# Defect formation energy, outward shift of the neighbours and maximum shift of a host atom of point defects in crystals that contain sulfur

The rows hold 16 point defects in crystals that contain sulfur. Their defect formation energy, outward shift of the neighbours and maximum shift of a host atom are calculated values, obtained with PBE+D3(BJ) in VASP 6.6.1.

```
crystal     crystal structure                                            defect  defect formation energy (eV)  mean outward shift of neighbours (Å)  max. shift of a host atom (Å)
Al4SeS3                  P3m1        Al vacancy (site 3 of 4), cell of 31 atoms                         2.970                                 -0.63                            1.3
Mo2Sn2SeS7                 Pm        Sn vacancy (next to 6 S), cell of 23 atoms                         1.751                                 -0.07                            0.2
Sb2Te2S                    P1  Te-on-S antisite (site 1 of 3), cell of 30 atoms                         0.294                                  0.07                            0.2
VW2MoS8                  Pmm2   V-on-W antisite (site 1 of 2), cell of 24 atoms                         0.025                                 -0.05                            0.1
W3MoS8                  P-6m2  Mo-on-W antisite (site 1 of 2), cell of 48 atoms                        -0.201                                  0.00                            0.0
Sn2Se3S                  P3m1                Sn-on-S antisite, cell of 24 atoms                         0.931                                  0.00                            0.2
BiSBr                    Pnma                       S vacancy, cell of 23 atoms                         1.743                                 -0.19                            0.5
ZrWSeS3                  P3m1                S-on-Se antisite, cell of 24 atoms                        -0.421                                 -0.03                            0.0
W2Se3S                   C2/m        Se vacancy (site 3 of 3), cell of 23 atoms                         3.013                                 -0.07                            0.1
Mo4TeSe3S4               P3m1  Se-on-S antisite (site 4 of 4), cell of 36 atoms                         0.442                                  0.04                            0.0
W4Se7S                   P3m1  S-on-Se antisite (site 6 of 7), cell of 36 atoms                        -0.592                                 -0.04                            0.0
ZrTiS4                  P-3m1                      Ti vacancy, cell of 23 atoms                         7.564                                  0.01                            0.1
NbMoSe3S                 P3m1                Se-on-S antisite, cell of 24 atoms                         0.513                                  0.06                            0.1
TiSn2Se5S                P3m1                      Ti vacancy, cell of 35 atoms                         5.134                                 -0.04                            0.2
WMoTeS3                  P3m1               Te-on-Mo antisite, cell of 24 atoms                         4.558                                  0.21                            0.3
Hf2TeSe2S                P3m1               Se-on-Te antisite, cell of 24 atoms                        -0.789                                 -0.04                            0.0
```

- No crystal in the table exceeds the Ti vacancy in ZrTiS4 in defect formation energy, at 7.564 eV. None falls below the Se-on-Te antisite in Hf2TeSe2S, at -0.789 eV.
- Sort the rows by defect formation energy, and the maximum shift of a host atom mostly rises along with it.
- The Ti vacancy in ZrTiS4 breaks the tendency. With 7.564 eV, its defect formation energy is higher than the 1.743 eV of the S vacancy in BiSBr. Its maximum shift of a host atom of 0.1 Å is smaller than the 0.5 Å of the S vacancy in BiSBr.
- Compare the Al vacancy in Al4SeS3 (defect formation energy 2.970 eV, maximum shift of a host atom 1.3 Å) with the Se vacancy in W2Se3S (defect formation energy 3.013 eV, maximum shift of a host atom 0.1 Å). The defect formation energy is nearly equal, the maximum shift of a host atom is not.